Computed band gap, Fermi velocity and minimum optical phonon frequency for crystals that contain lanthanum

The table lists the band gap, Fermi velocity and minimum optical phonon frequency of 11 crystals that contain lanthanum, calculated with PBEsol in VASP.

| crystal | structure | band gap (eV) | mean Fermi velocity (×10⁵ m/s) | min. optical phonon at Γ (cm⁻¹) |
|---|---|---|---|---|
| LaNi2 | P6/mmm | 0.0 | 2.2 | 105 |
| LaPd | Cmcm | 0.0 | 5.0 | 68 |
| LaPtSb | P-6m2 | 0.0 | 3.8 | -40 |
| LaY | WC type | 0.0 | 2.8 | 54 |
| LaSi2 | I4/mmm | 0.0 | 6.5 | 184 |
| LaB2 | P6/mmm | 0.0 | 5.4 | 282 |
| CaLa | P4/mmm | 0.0 | 3.2 | 104 |
| LaAg2 | P6/mmm | 0.0 | 4.2 | 75 |
| LaPdSn | half-Heusler | 0.0 | 2.0 | 100 |
| La2AlSi | Amm2 | 0.0 | 2.6 | 90 |
| Li2La | P6/mmm | 0.0 | 3.7 | 132 |

The minimum optical phonon frequency shows no systematic dependence on the Fermi velocity for these crystals. No crystal in the table exceeds the minimum optical phonon frequency of LaB2 (282 cm⁻¹), and none falls below that of LaPtSb (-40 cm⁻¹). A negative entry in the phonon frequency table denotes an imaginary frequency, and it follows that the structure is not stable in this form.